Crystals that contain arsenic compared by formation energy, density, Fermi velocity and volume per atom

Below are formation energy, density, Fermi velocity and volume per atom of 7 crystals that contain arsenic. None of the values is measured. They were computed in VASP 6.6.1 with rev-vdW-DF2.

```
crystal            formation energy (eV/atom)  density (g/cm³)  mean Fermi velocity (×10⁵ m/s)  volume per atom (Å³)
CoNiAsI (P3m1)                          0.034            6.517                            3.14                20.348
BSbAsP (R3m)                           -0.010            5.301                           12.44                18.673
AsS (zinc blende)                       0.413            3.409                            6.77                26.054
AlSbAsP (R3m)                           0.079            4.335                            8.56                24.387
GePbSbAs (R3m)                          0.108            7.041                            9.64                28.095
CrAsBr (P3m1)                          -0.224            5.255                            1.92                21.786
MgRuAs2 (R3m)                           0.112            4.874                            3.33                23.443
```

AsS has the highest formation energy in the table: 0.413 eV/atom. CrAsBr has the lowest: -0.224 eV/atom. Sorting by formation energy roughly sorts by volume per atom too. The crystals with a higher formation energy mostly show a larger volume per atom. CoNiAsI goes against this trend. Its formation energy is higher than that of CrAsBr, 0.034 eV/atom against -0.224 eV/atom. Yet its volume per atom is smaller, 20.348 Å³ against 21.786 Å³. Whether each crystal can be made is not shown here. Some are purely hypothetical.